Calculated values of ionisation energy, minimum direct gap and electron affinity for films that contain tin

Using GPAW 26.7.0, we computed the ionisation energy, minimum direct gap and electron affinity of 9 films that contain tin at the PBEsol level. The results are listed in the table. The crystal structures used in these calculations had been relaxed beforehand with PBE.

| crystal | crystal structure | film | ionisation energy (eV) | minimum direct gap (eV) | electron affinity (eV) |
|---|---|---|---|---|---|
| SnO2(110) | – | 7 Å, Sn at the surface | 6.81 | 1.6 | 5.3 |
| SnF2(001) | P4_12_12 | 10.6 Å | 5.64 | 3.2 | 2.5 |
| Si5Sn(11-20) | P3m1 | 4.0 Å, H-capped | 5.08 | 2.0 | 3.1 |
| GeSn(110) | zinc blende | 4.4 Å, H-capped | 4.93 | 1.7 | 3.5 |
| CdSnSb2(11-20) | R3m | 4.7 Å | 4.86 | 0.7 | 4.1 |
| GeSnTeSe(11-20) | R3m | 8.5 Å | 4.84 | 0.8 | 4.1 |
| SnPbSe2(100) | P4/nmm | 6.5 Å | 4.46 | 1.0 | 3.9 |
| Li2SnN2(10-11) | P-3m1 | 7.6 Å | 3.93 | 1.4 | 2.7 |
| Ba2SnO4(001) | I4/mmm | 6.7 Å | 3.64 | 2.3 | 1.4 |

A larger minimum direct gap is, for most of the crystals, accompanied by a smaller electron affinity. This trend is not without exceptions. SnO2(110) has a larger minimum direct gap than SnPbSe2(100) (1.6 eV against 1.0 eV), yet its electron affinity is larger (5.3 eV against 3.9 eV).